We consider 15 films that contain nitrogen. Their surface energy and minimum direct gap were computed in SIESTA 5.4.2 at the PBE level and are listed below.

| crystal | crystal structure | film | surface energy (J/m²) | minimum direct gap (eV) |
|---|---|---|---|---|
| MgZrN2(10-10) | R-3m | 4.7 Å | 2.527 | 0.41 |
| InN(110) | zinc blende | 10.6 Å | 1.273 | 0.49 |
| Sc2Al2InN5(110) | C2/m | 5.9 Å | 1.941 | 0.64 |
| Sc2BiN3(010) | Immm | 7.2 Å | 0.716 | 0.78 |
| YScInN3(11-20) | P3m1 | 6.7 Å | 1.893 | 0.93 |
| MgTiN2(001) | Pnma | 10.7 Å | 1.474 | 1.22 |
| La4S3N2(100) | Pnnm | 10.2 Å | 0.921 | 1.31 |
| ZnSiN2(11-20) | P3m1 | 6.1 Å | 1.180 | 1.38 |
| AlInSbN(11-20) | P3m1 | 3.9 Å | 0.216 | 1.48 |
| Si2GeN4(010) | P2_1/m | 6.0 Å | 2.352 | 1.49 |
| Al4N3F3(100) | C2 | 12.3 Å | 1.865 | 1.57 |
| GaN(10-10) | wurtzite | 8.3 Å | 1.594 | 1.59 |
| ZrSiN2O(010) | Cc | 11.5 Å | 1.506 | 2.55 |
| Al5GaN6(10-10) | P31m | 9.4 Å | 2.391 | 2.83 |
| AlB2N3(100) | I-4m2 | 5.4 Å | 1.003 | 2.84 |

In this table, the minimum direct gap and the surface energy show no clear relation. The surface energy spans a range from 0.216 J/m² for AlInSbN(11-20) to 2.527 J/m² for MgZrN2(10-10). The crystals AlInSbN(11-20) and Si2GeN4(010) have almost equal minimum direct gap (1.48 eV and 1.49 eV). Yet their surface energy is clearly different (0.216 J/m² and 2.352 J/m²).